Below you will find 17 crystals of space group I4mm, each with its elastic constant C44 and bulk modulus as calculated in UPET with PET-OMat-S.

\begin{tabular}{lrr}
\hline
crystal & C44 (GPa) & bulk modulus (GPa) \\
\hline
NiCuRu & 125 & 196.75 \\
TaNbWSi6 & 163 & 183.09 \\
Co3Ni2Pd2 & 108 & 181.97 \\
FeCoPt & 82 & 181.84 \\
YSc3In3N7 & 120 & 167.59 \\
Nb2V2Si4As3P & 93 & 154.87 \\
VSiGe & 153 & 150.00 \\
TiNbCu3 & 74 & 144.98 \\
Al6CuIrMo & 47 & 105.73 \\
NiCu2AuSn2 & 52 & 101.01 \\
Al6CoCuMo & 46 & 100.66 \\
CeCo2GeSn & 54 & 94.90 \\
ZrHfGa6 & 47 & 92.58 \\
CaGaNi2Si & 43 & 86.95 \\
BaFe2AsP & 40 & 79.12 \\
SrGaNi2Si & 28 & 63.31 \\
BaCuGe3 & 39 & 58.40 \\
\hline
\end{tabular}

The elastic constant C44 ranges from 28 GPa for SrGaNi2Si up to 163 GPa for TaNbWSi6. The elastic constant C44 and the bulk modulus mostly move together in this table, with a higher elastic constant C44 usually meaning a higher bulk modulus. The tendency does not hold for VSiGe and Co3Ni2Pd2. Although VSiGe has a higher elastic constant C44 (153 GPa against 108 GPa), its bulk modulus (150.00 GPa) is lower than that of Co3Ni2Pd2 (181.97 GPa). Among the 3 crystals that contain gallium, the elastic constant C44 averages 39 GPa, while the other crystals average 85 GPa.